### Computed transverse speed of sound, density, Young's modulus and elastic constant C11 of crystals that contain antimony

9 crystals that contain antimony, each with its transverse speed of sound, density, Young's modulus and elastic constant C11. The numbers come from my LDA calculations in GPAW.

| crystal | structure | transverse speed of sound (km/s) | density (g/cm³) | Young's modulus (GPa) | C11 (GPa) |
|---|---|---|---|---|---|
| InSb | zinc blende | 1.9 | 5.92 | 57.5 | 67 |
| In4SbAs2P | P-42m | 2.2 | 5.65 | 69.6 | 83 |
| InBSb2 | P-4m2 | 2.2 | 6.28 | 79.0 | 102 |
| Ga3InSb4 | P-4m2 | 2.2 | 5.80 | 71.3 | 94 |
| In4SbP3 | P-43m | 2.4 | 5.26 | 77.1 | 89 |
| TiIrSb | half-Heusler | 2.5 | 10.83 | 184.9 | 264 |
| Ga4SbAs2P | P-42m | 2.8 | 5.25 | 106.8 | 114 |
| Al2SbAs | R3m | 2.9 | 4.11 | 88.2 | 116 |
| AlGa2SbP2 | I-4m2 | 3.1 | 4.33 | 108.0 | 146 |

A higher density tends to go with a lower transverse speed of sound, though not in every case. One exception: TiIrSb has a higher density than In4SbAs2P, 10.83 g/cm³ against 5.65 g/cm³, but its transverse speed of sound is higher, 2.5 km/s against 2.2 km/s. The density is highest for TiIrSb, with 10.83 g/cm³, and lowest for Al2SbAs, with 4.11 g/cm³.